Using WC as implemented in GPAW, we computed the band gaps of 11 crystals of three elements. The table below summarizes these values. The crystal structures used here had been relaxed beforehand with a different method, PBEsol. No calculation is needed for the mean atomic mass, which follows from the formula of each crystal.

| crystal | structure | mean atomic mass (u) | band gap (eV) |
|---|---|---|---|
| HfSi3O8 | C2/m | 32.6 | 3.2 |
| AlGa4N5 | I-4 | 37.6 | 2.3 |
| ZnGeN2 | P2_1/c | 41.5 | 1.6 |
| RbKS3 | Cmc2_1 | 44.1 | 1.3 |
| Mg3Te2S | P-3m1 | 60.0 | 0.4 |
| Al2SbAs | R3m | 62.7 | 0.4 |
| WSnS5 | C2 | 66.1 | 0.2 |
| Hf3TiS8 | I-42m | 70.0 | 0.6 |
| MgCdSe2 | R3m | 73.7 | 1.2 |
| Sc2Ta2Al3 | P6/mmm | 76.1 | 0.0 |
| TaCo2Rh | P4/mmm | 100.4 | 0.0 |

There is a broad tendency for the band gap to be smaller in crystals whose mean atomic mass is higher. An exception is MgCdSe2: its mean atomic mass is higher than that of Mg3Te2S (73.7 u against 60.0 u), yet its band gap is larger (1.2 eV against 0.4 eV).